# A table of crystals that contain palladium and their maximum zone-centre phonon frequency without LO shift, net spin moment per atom, density of states near the Fermi level and degree of spin polarisation near the Fermi level

The table below lists the maximum zone-centre phonon frequency without LO shift, net spin moment per atom, density of states near the Fermi level and degree of spin polarisation near the Fermi level of 8 crystals that contain palladium. All values were calculated with r2SCAN in the unnamed plane-wave code.

| crystal | structure | max. phonon at Γ, no LO shift (cm⁻¹) | net moment per atom (μB) | DOS within 0.2 eV of the Fermi level (states/eV per atom) | degree of spin polarisation (%) |
|---|---|---|---|---|---|
| Mn4Co3Pd | P4/mmm | 312.94 | 2.159 | 0.664 | 73 |
| FeNiPd2 | P4/mmm | 235.21 | 1.207 | 0.624 | 61 |
| MnCo5Pd2 | I4/mmm | 295.28 | 1.758 | 0.529 | 50 |
| MnPdO2 | R-3m | 580.76 | 0.953 | 0.497 | 40 |
| FePdPt2 | P4/mmm | 215.22 | 1.178 | 0.660 | 38 |
| MnPd | CsCl type | 204.43 | 2.281 | 0.473 | 36 |
| Fe2PdPt5 | I4/mmm | 231.00 | 1.179 | 0.698 | 31 |
| MnPd2Ge | Heusler | 202.40 | 1.083 | 0.419 | 3 |

Of all the crystals in the table, MnPdO2 has the highest maximum zone-centre phonon frequency without LO shift, 580.76 cm⁻¹, and MnPd2Ge has the lowest, 202.40 cm⁻¹. As a general tendency, the degree of spin polarisation near the Fermi level is higher where the maximum zone-centre phonon frequency without LO shift is higher. Here is one case that does not fit: the maximum zone-centre phonon frequency without LO shift is 580.76 cm⁻¹ for MnPdO2 and 235.21 cm⁻¹ for FeNiPd2, while the degree of spin polarisation near the Fermi level is 40 % for MnPdO2 and 61 % for FeNiPd2, so MnPdO2 has the lower degree of spin polarisation near the Fermi level of the two. A similar maximum zone-centre phonon frequency without LO shift does not mean a similar degree of spin polarisation near the Fermi level: MnPd and MnPd2Ge have 204.43 cm⁻¹ and 202.40 cm⁻¹, but 36 % and 3 %.